Minimum optical phonon frequency, volume per atom and band gap of crystals of space group Imm2

Here you find calculated minimum optical phonon frequency, volume per atom and band gap for 13 crystals of space group Imm2. The method is GFN1-xTB, and the program is tblite 0.8.0. The mean atomic mass is not a calculated result. It follows from the formula.

| crystal | mean atomic mass (u) | min. optical phonon at Γ (cm⁻¹) | volume per atom (Å³) | band gap (eV) |
|---|---|---|---|---|
| TaMo3Se8 | 91.71 | 14.6 | 19.496 | 0.000 |
| B3SbN4 | 26.28 | -130.6 | 13.383 | 0.000 |
| Ge9Sn | 77.24 | 43.9 | 24.991 | 0.000 |
| Si4GeSnC4 | 35.17 | 94.5 | 13.231 | 0.000 |
| Si8GeC | 30.93 | 81.8 | 19.571 | 0.181 |
| GaB3P2N2 | 24.01 | -66.6 | 14.020 | 0.763 |
| W3MoSe2S6 | 83.15 | 23.7 | 17.571 | 1.152 |
| B5As3N2 | 30.68 | 150.5 | 10.040 | 1.345 |
| B5As2N3 | 24.59 | 185.6 | 8.589 | 1.363 |
| B3As2P | 35.54 | 171.6 | 12.686 | 1.487 |
| B3AsP2 | 28.22 | 201.3 | 12.334 | 1.775 |
| Si4SnC5 | 29.11 | 130.0 | 11.608 | 1.807 |
| B5P3N2 | 17.50 | 234.6 | 9.325 | 2.124 |

B3SbN4 has the lowest minimum optical phonon frequency of all entries. B5P3N2 has the highest minimum optical phonon frequency. Compare the minimum optical phonon frequency and band gap columns. Mostly, where the minimum optical phonon frequency is higher, the band gap is larger too. The trend is not strict. For Si4GeSnC4 the minimum optical phonon frequency is 94.5 cm⁻¹, for GaB3P2N2 it is -66.6 cm⁻¹. So Si4GeSnC4 has the higher minimum optical phonon frequency. But the band gap of Si4GeSnC4 (0.000 eV) is smaller than that of GaB3P2N2 (0.763 eV). Split the table into two groups. The 4 crystals that contain arsenic have a mean minimum optical phonon frequency of 177.2 cm⁻¹. The rest have a mean of 47.3 cm⁻¹. A negative number in this table stands for an imaginary frequency. It means the structure is not stable in this form.